Below you'll find the volume per atom and formation energy of 9 crystals of three elements. Everything was calculated in VASP 6.6.1 at the MS-PBEl level. The mean atomic mass follows directly from the chemical formula, so no calculation was needed for it.

```
crystal           mean atomic mass (u)  volume per atom (Å³)  formation energy (eV/atom)
GaB2As3 (Imm2)                      53                  16.5                       -0.06
Mg7CdSi4 (P-43m)                    33                  21.5                       -0.10
TaW2B6 (R-3m)                       68                   8.9                       -0.23
TiTaAl6 (P4/mmm)                    49                  15.9                       -0.36
BaIr2B2 (I4/mmm)                   109                  17.7                       -0.44
TaNb3B4 (Pm-3m)                     63                  12.1                       -0.60
Hf2AlSi2 (Immm)                     88                  16.6                       -0.60
NbVN2 (P3m1)                        43                  11.9                       -0.68
Zr2AlSi2 (Immm)                     53                  17.2                       -0.74
```

As far as this table goes, mean atomic mass and formation energy look unrelated. The range of formation energy runs from -0.74 eV/atom for Zr2AlSi2 up to -0.06 eV/atom for GaB2As3.